## Calculated formation energy, density and mean nearest-neighbour distance of crystals that contain silicon

Calculations with r2SCAN in VASP provide the formation energy, density and mean nearest-neighbour distance of the 10 crystals that contain silicon gathered in the table below.

```
crystal      structure  formation energy (eV/atom)  density (g/cm³)  mean nearest-neighbour distance (Å)
GaSi         rock salt                       0.386            4.636                               2.5971
MgCd7Si4         P-43m                       0.156            5.852                               2.7621
W2Si3Ge           P2/m                      −0.181           10.493                               2.5870
Mo6SiGe           Pm-3                      −0.235            9.454                               2.5140
NiPdSiGe            Pm                      −0.391            7.853                               2.3645
Co3NiSi2            Pm                      −0.395            7.694                               2.2969
Ni3Pd2RuSi3       Amm2                      −0.563            8.615                               2.3249
Si2SnN4             Pm                      −0.700            4.493                               1.7694
HfTiSi2         P2_1/m                      −0.807            7.378                               2.5238
MgZnSi2O6           Cm                      −2.492            4.134                               1.7297
```

The highest formation energy in the table belongs to GaSi and the lowest to MgZnSi2O6, the two values being 0.386 eV/atom and −2.492 eV/atom. The mean nearest-neighbour distance and the formation energy tend to go together: where the mean nearest-neighbour distance is larger, the formation energy is mostly higher as well. The tendency does not hold everywhere. Compared with Co3NiSi2, HfTiSi2 has the larger mean nearest-neighbour distance (2.5238 Å against 2.2969 Å) but a formation energy that is lower, −0.807 eV/atom against −0.395 eV/atom.